### Lattice parameter a and formation energy for crystals of space group Pmm2

The table lists lattice parameter a and formation energy for 7 crystals of space group Pmm2, calculated with WC in GPAW.

| crystal | a (Å) | formation energy (eV/atom) |
|---|---|---|
| BeCd2HgS4 | 3.892 | -0.60 |
| NbVN2 | 2.755 | -1.27 |
| BeCd2HgSe4 | 4.098 | -0.50 |
| Mg3AsP | 4.232 | -0.57 |
| BeCd2HgTe4 | 4.407 | -0.29 |
| NaZn2TlF6 | 4.051 | -2.24 |
| Y2AlInN4 | 3.263 | -1.07 |

The largest lattice parameter a belongs to BeCd2HgTe4 (4.407 Å), the smallest to NbVN2 (2.755 Å). By and large, the crystals with the larger lattice parameter a are also those with the higher formation energy. Against this tendency, the lattice parameter a of NaZn2TlF6 exceeds that of Y2AlInN4 (4.051 Å against 3.263 Å), while its formation energy is lower: -2.24 eV/atom against -1.07 eV/atom. In the series BeCd2HgS4 3.892 Å, BeCd2HgSe4 4.098 Å, BeCd2HgTe4 4.407 Å, one element moves down its group and the lattice parameter a rises at each step.